The maximum atomic spin moment, defect formation energy and gap between filled and empty levels of 10 oxygen vacancies were calculated with Quantum ESPRESSO at the PBE level and are collected in the table.

| crystal | crystal structure | defect | max. spin moment of an atom (μB) | defect formation energy (eV) | gap between filled and empty levels (eV) |
|---|---|---|---|---|---|
| KNbO3 | P4mm | O vacancy (6-fold site), cell of 29 atoms | 0.012 | 4.51 | 0.00 |
| TiO2 | Pnnm | O vacancy, +1.5% biaxial strain in the (100) plane, cell of 47 atoms | 0.224 | -0.27 | 0.00 |
| Ti3VO8 | Pm | O vacancy (site 6 of 8), cell of 23 atoms | 0.893 | 5.79 | 0.00 |
| SrTi2PbO6 | Pmm2 | O vacancy (site 1 of 4), cell of 29 atoms | 0.008 | 5.56 | 0.00 |
| Hf2TiVO8 | P2/m | O vacancy (next to 1 Hf and 2 V), cell of 23 atoms | 1.219 | 4.04 | 0.00 |
| V2Mn2O7 | C2/m | O vacancy (3-fold site), cell of 32 atoms | 3.794 | 4.28 | 0.00 |
| Li2NbCo3O8 | P6_3mc | O vacancy (site 4 of 4), cell of 27 atoms | 2.430 | 4.01 | 0.06 |
| Li2CuO2 | Immm | O vacancy, cell of 24 atoms | 0.565 | 2.49 | 0.13 |
| NiO | R-3m | O vacancy, cell of 27 atoms | 1.333 | 1.08 | 0.44 |
| BaCuB2O5 | C2 | O vacancy (site 1 of 3), cell of 26 atoms | 0.587 | 5.34 | 0.46 |

At the top end, the O vacancy in V2Mn2O7 reaches a maximum atomic spin moment of 3.794 μB, and at the bottom end the O vacancy in SrTi2PbO6 has 0.008 μB. Across these crystals, the maximum atomic spin moment shows no clear trend with the gap between filled and empty levels. Of the crystals listed, 3 contain vanadium. Their mean maximum atomic spin moment is 1.969 μB, compared with 0.737 μB for the rest.